We report here the surface energy and mean nearest-neighbour distance of 14 films with (001) faces. Each value comes from a PET-MAD-S 1.6+D3(BJ) calculation run in UPET 0.3.1.

```
crystal,crystal structure,film,surface energy (J/m²),mean nearest-neighbour distance (Å)
RuP3(001),P-1,3.6 Å,1.62,2.212
KF(001),rock salt,5.3 Å,0.34,2.620
CaS(001),rock salt,14.1 Å,0.66,2.817
PdPtSe2S2(001),P2_1/c,5.6 Å,0.67,2.259
Al2SiO5(001),Cmcm,13.6 Å,1.86,1.754
NaBr(001),rock salt,14.8 Å,0.27,2.924
BaTiS4(001),C2/c,11.1 Å,0.42,2.313
SnO2(001),rutile,8.0 Å,2.39,1.997
TaNO(001),C2/m,12.8 Å,1.40,1.933
AgCl(001),rock salt,8.4 Å,0.37,2.726
NaF(001),rock salt,13.9 Å,0.54,2.281
MgNb2S4(001),Pnnm,8.4 Å,1.81,2.410
Na4ZnCdS4(001),I222,16.3 Å,0.47,2.541
Li2TiF6(001),P4_2/mnm,17.8 Å,0.48,1.885
```

Among these crystals, NaBr(001) has the largest mean nearest-neighbour distance (2.924 Å), while Al2SiO5(001) has the smallest (1.754 Å). There is a general tendency for the surface energy to be lower in crystals whose mean nearest-neighbour distance is larger. An exception is found in MgNb2S4(001) and Li2TiF6(001). The mean nearest-neighbour distance is 2.410 Å for MgNb2S4(001) and 1.885 Å for Li2TiF6(001), so MgNb2S4(001) has the larger mean nearest-neighbour distance, while its surface energy, 1.81 J/m², is higher than that of Li2TiF6(001), 0.48 J/m². A further exception appears for CaS(001) and BaTiS4(001). Here CaS(001) has a larger mean nearest-neighbour distance, 2.817 Å compared with 2.313 Å, but a surface energy that is higher, 0.66 J/m² compared with 0.42 J/m².